## On the substitution energy and distance to the site's neighbours of arsenic-doped crystals

We calculated the substitution energy and distance to the site's neighbours of 14 arsenic-doped crystals with PBE+D3(BJ), running VASP, and the values are set out in the table below.

<table>
<tr><th>crystal</th><th>crystal structure</th><th>defect</th><th>substitution energy (eV)</th><th>mean distance to neighbours (Å)</th></tr>
<tr><td>ReMo3Se3S5</td><td>Pm</td><td>As-doped, cell of 24 atoms</td><td>0.2</td><td>2.5480</td></tr>
<tr><td>Zr2HfSe4S2</td><td>P3m1</td><td>As-doped, cell of 36 atoms</td><td>2.1</td><td>2.6746</td></tr>
<tr><td>Mo2Se3S</td><td>Pmn2_1</td><td>As-doped, cell of 24 atoms</td><td>1.4</td><td>2.5242</td></tr>
<tr><td>Hf2Te2SeS</td><td>P3m1</td><td>As-doped, cell of 24 atoms</td><td>2.0</td><td>2.6154</td></tr>
<tr><td>TiSnS4</td><td>P-3m1</td><td>As-doped, −1.2% biaxial strain in the (0001) plane, cell of 24 atoms</td><td>2.1</td><td>2.5790</td></tr>
<tr><td>Pt4Te3Se5</td><td>P3m1</td><td>As-doped, cell of 36 atoms</td><td>0.2</td><td>2.5079</td></tr>
<tr><td>Sb2TeSe2</td><td>R-3m</td><td>As-doped, cell of 35 atoms</td><td>0.8</td><td>2.9394</td></tr>
<tr><td>PtSnSe2S2</td><td>Pm</td><td>As-doped, cell of 24 atoms</td><td>0.7</td><td>2.5669</td></tr>
<tr><td>Hf2TeSe3</td><td>P3m1</td><td>As-doped, cell of 24 atoms</td><td>1.8</td><td>2.6444</td></tr>
<tr><td>WMoTe2S2</td><td>P3m1</td><td>As-doped, cell of 24 atoms</td><td>0.4</td><td>2.5706</td></tr>
<tr><td>Pd3P2S8</td><td>P-3m1</td><td>As-doped, cell of 26 atoms</td><td>1.1</td><td>2.2261</td></tr>
<tr><td>W2SnS6</td><td>P3m1</td><td>As-doped, cell of 36 atoms</td><td>1.7</td><td>2.5735</td></tr>
<tr><td>Te</td><td>P3_121</td><td>As-doped, +1.2% biaxial strain in the (0001) plane, cell of 27 atoms</td><td>0.1</td><td>2.7077</td></tr>
<tr><td>TiMoSe4</td><td>P-6m2</td><td>As-doped, cell of 24 atoms</td><td>1.4</td><td>2.5446</td></tr>
</table>

The distance to the site's neighbours and the substitution energy did not show any clear connection here. The distance to the site's neighbours ranged from 2.2261 Å for As-doped Pd3P2S8 to 2.9394 Å for As-doped Sb2TeSe2. Splitting the table into the 6 crystals that contain tellurium and the rest gave mean values of the distance to the site's neighbours of 2.6642 Å and 2.5296 Å, respectively.

Only neutral defects were considered, with energies defined for exchange of atoms with the pure elements.